## Calculated band gap and electron affinity of films with (110) faces

The table below lists the band gap and electron affinity of 9 films with (110) faces, calculated with LAK in VASP 6.6.1. All structures used here had first been relaxed with LDA.

| crystal | crystal structure | film | band gap (eV) | electron affinity (eV) |
|---|---|---|---|---|
| Cd2Pb5Se7(110) | – | 15 Å, Cd at the surface | 0.41 | 4.55 |
| IrSbS(110) | Pmn2_1 | 12.1 Å | 0.51 | 4.46 |
| PbSe(110) | – | 15 Å, Pb at the surface | 0.54 | 3.97 |
| LuYN2(110) | P4/mmm | 4.7 Å | 0.98 | 2.04 |
| KNa2AgH4(110) | – | 10 Å, Ag at the surface | 1.75 | 2.66 |
| KNa2TlH4(110) | – | 10 Å, Tl at the surface | 2.04 | 1.51 |
| RbKNa2H4(110) | – | 10 Å, Rb at the surface | 2.90 | 0.46 |
| BeSe(110) | zinc blende | 7.2 Å | 3.39 | 2.96 |
| KNaH2(110) | – | 10 Å, K at the surface | 3.47 | 0.62 |

The band gap and the electron affinity tend to move in opposite directions: a larger band gap usually comes with a smaller electron affinity. BeSe(110) goes against this trend. Its band gap is larger than that of LuYN2(110), 3.39 eV against 0.98 eV. Yet its electron affinity is larger, 2.96 eV against 2.04 eV. Of all entries, Cd2Pb5Se7(110) has the smallest band gap at 0.41 eV, and KNaH2(110) the largest at 3.47 eV.